# Numerical results for crystals of space group P-3m1 that contain sulfur: mean nearest-neighbour distance, density and minimum direct gap

Calculations with PBE+D3(BJ) in VASP gave the mean nearest-neighbour distance, density and minimum direct gap of 15 crystals of space group P-3m1 that contain sulfur, which the table reports. The column of mean atomic mass is derived from the formula alone.

| crystal | mean nearest-neighbour distance (Å) | density (g/cm³) | mean atomic mass (u) | minimum direct gap (eV) |
|---|---|---|---|---|
| Mg3SeS2 | 2.6079 | 3.324 | 36.0 | 3.0 |
| Y2SeS2 | 2.6038 | 3.328 | 64.2 | 1.9 |
| HfSn2S6 | 2.5654 | 5.056 | 67.6 | 1.6 |
| Sc2SeS2 | 2.4533 | 2.861 | 46.6 | 1.6 |
| WMoS4 | 2.4030 | 6.513 | 68.0 | 1.5 |
| Zr2Hf2SnS10 | 2.5528 | 4.963 | 65.2 | 1.5 |
| Hf2SeS3 | 2.5572 | 6.640 | 88.7 | 1.3 |
| ZrHf4Se8S2 | 2.6353 | 7.013 | 100.1 | 1.1 |
| Sn5Se8S2 | 2.6958 | 5.721 | 86.0 | 0.8 |
| SiSn3Se6S2 | 2.6315 | 5.400 | 76.8 | 0.7 |
| In4SeS3 | 2.5653 | 4.859 | 79.3 | 0.7 |
| In2SeS | 2.5976 | 5.071 | 85.2 | 0.6 |
| Hf2TiS6 | 2.4972 | 5.399 | 66.4 | 0.4 |
| Sb2S3 | 2.7026 | 4.669 | 67.9 | 0.4 |
| TiSn2Se2S4 | 2.5647 | 4.758 | 63.5 | 0.3 |

- In most cases, a higher density goes with a higher mean atomic mass.
- Compared with In4SeS3, Hf2TiS6 has a higher density (5.399 g/cm³ against 4.859 g/cm³) but a mean atomic mass that is lower (66.4 u against 79.3 u). This pair runs against the tendency.
- In4SeS3 has the heavier atoms, yet it is less dense than Hf2TiS6. Its atoms take up more room, 27.1 Å³ per atom against 20.4 Å³. Since density is mean atomic mass divided by volume per atom, this accounts for the difference.
- Of all entries, ZrHf4Se8S2 has the highest density (7.013 g/cm³) and Sc2SeS2 the lowest density (2.861 g/cm³).
- Mg3SeS2 and Y2SeS2 have nearly the same density (3.324 g/cm³ and 3.328 g/cm³) but clearly different mean atomic masses (36.0 u and 64.2 u).
- Splitting the table gives 5 crystals that contain hafnium, with a mean density of 5.814 g/cm³. The other crystals average 4.650 g/cm³.